Calculated formation energy and mean nearest-neighbour distance of crystals that contain titanium

Calculations with PBEsol in GPAW 26.7.0 supplied the formation energy and mean nearest-neighbour distance of the 13 crystals that contain titanium shown in the table.

```
crystal	structure	formation energy (eV/atom)	mean nearest-neighbour distance (Å)
TiCo	CsCl type	-0.411	2.550
Ti2PdWSi4	Pm	-0.444	2.432
Ti2WMoC2	P3m1	-0.510	2.103
TiSiGe	C2/c	-0.574	2.565
Ti2AlAs3	P-6m2	-0.614	2.581
HfTi3Si8	C222	-0.636	2.541
TiTaC2	Imma	-0.846	2.182
TiWN2	Pmm2	-1.218	2.136
Ti2MnSnO6	R3	-2.318	1.962
SrSc2TiO6	P4/mmm	-2.606	2.117
Ti3WO8	Cmmm	-2.793	1.947
MgTiAl2O6	R-3	-2.940	1.881
Y4HfTi2SnO14	C2/m	-3.283	2.043
```

In most pairs of crystals, the one whose mean nearest-neighbour distance is larger also has the higher formation energy. One departure from the trend concerns Ti2AlAs3 and Ti2PdWSi4. The mean nearest-neighbour distance is 2.581 Å for Ti2AlAs3 and 2.432 Å for Ti2PdWSi4, while the formation energy is −0.614 eV/atom and −0.444 eV/atom respectively, so the formation energy of Ti2AlAs3 is lower.